Listed below are the Poisson's ratio, transverse speed of sound, formation energy and estimated Vickers hardness of 6 crystals that contain indium. All values were calculated at the PBEsol level, with VASP 6.6.1 used throughout.

| crystal | Poisson's ratio | transverse speed of sound (km/s) | formation energy (eV/atom) | estimated Vickers hardness (GPa) |
|---|---|---|---|---|
| AlGa2InSb3P (Pm) | 0.2829 | 2.3 | -0.111 | 4.13 |
| GaIn4Sb2P3 (R3m) | 0.3067 | 2.2 | -0.081 | 3.65 |
| AlIn4As2P3 (R3m) | 0.2912 | 2.6 | -0.236 | 4.76 |
| Ga2InSb3 (P6_3mc) | 0.2842 | 2.1 | -0.068 | 3.59 |
| Ga5InSb3As3 (Cm) | 0.2608 | 2.4 | -0.159 | 4.83 |
| Al2GaInSb2As2 (Pmm2) | 0.2737 | 2.5 | -0.183 | 4.61 |

Of all entries, Ga2InSb3 has the highest formation energy and AlIn4As2P3 the lowest, with -0.068 eV/atom and -0.236 eV/atom respectively. Without exception, the sequence of the crystals by the transverse speed of sound is the inverse of their sequence by the formation energy. The 3 crystals that contain arsenic have a mean formation energy of -0.193 eV/atom, while the mean for the others is -0.087 eV/atom.